We computed the ionisation energy, minimum direct gap and electron affinity of 7 single layers at the LDA level in ABINIT, and the table gathers the values. Structural relaxation was carried out separately, with PBE, ahead of these calculations.

<table>
<tr><th>crystal</th><th>ionisation energy (eV)</th><th>minimum direct gap (eV)</th><th>electron affinity (eV)</th></tr>
<tr><td>CdGeCl6</td><td>7.92</td><td>2.42</td><td>5.53</td></tr>
<tr><td>CdSnCl6</td><td>8.14</td><td>2.83</td><td>5.34</td></tr>
<tr><td>PtSnS4</td><td>6.30</td><td>1.63</td><td>5.17</td></tr>
<tr><td>CrS2</td><td>6.11</td><td>0.96</td><td>5.15</td></tr>
<tr><td>InSe</td><td>6.17</td><td>1.32</td><td>4.93</td></tr>
<tr><td>CdSiCl6</td><td>7.76</td><td>3.63</td><td>4.18</td></tr>
<tr><td>InCl</td><td>5.50</td><td>2.67</td><td>2.86</td></tr>
</table>

CdGeCl6 has the largest electron affinity in the table, at 5.53 eV, and InCl has the smallest electron affinity, at 2.86 eV. On the whole, the electron affinity rises with the ionisation energy. The trend does not hold for CdSiCl6 and CrS2. Although the ionisation energy of CdSiCl6 is higher (7.76 eV versus 6.11 eV), its electron affinity (4.18 eV) is smaller than that of CrS2 (5.15 eV).